# A table of computed elastic constant C44, bulk modulus and Poisson's ratio for crystals that contain titanium

The table lists 12 crystals that contain titanium with their elastic constant C44, bulk modulus and Poisson's ratio. We calculated these values with PBE, using the unnamed code.

```
crystal            structure  C44 (GPa)  bulk modulus (GPa)  Poisson's ratio
TiN                rock salt      166.6              278.44            0.223
Ti2MnRu               P4/mmm       66.0              190.33            0.303
TiO2                I4_1/amd       48.1              180.83            0.360
CaLaTi2O6              Fm-3m       79.4              180.53            0.282
BaHfTi2O6             P4/mmm       35.7              173.69            0.346
TiCo               CsCl type       68.4              165.47            0.316
BaTiO3      cubic perovskite      119.4              163.14            0.232
Ti2ZnGeO6                 R3       19.3              132.51            0.390
Ti2CdGeO6                 R3       16.7              107.78            0.369
TiO2                  P3_121       10.7               69.28            0.400
HfTi2Pb3O9              P4mm       28.4               59.96            0.277
Li2TiAl              Heusler       72.5               58.59            0.190
```

The elastic constant C44 spans from 10.7 GPa for TiO2 (P3_121) to 166.6 GPa for TiN. Crystals with a higher elastic constant C44 tend to have a lower Poisson's ratio. The trend is not strict.

Compare TiCo with HfTi2Pb3O9. The elastic constant C44 is higher for TiCo (68.4 GPa against 28.4 GPa). The Poisson's ratio is higher for TiCo (0.316 against 0.277). The trend likewise fails for BaTiO3 and Li2TiAl. With 119.4 GPa against 72.5 GPa, BaTiO3 has the higher elastic constant C44. The Poisson's ratio of BaTiO3 (0.232) is still higher than that of Li2TiAl (0.190). Such calculations leave open whether each of these crystals can be made. Some are so far known only on paper.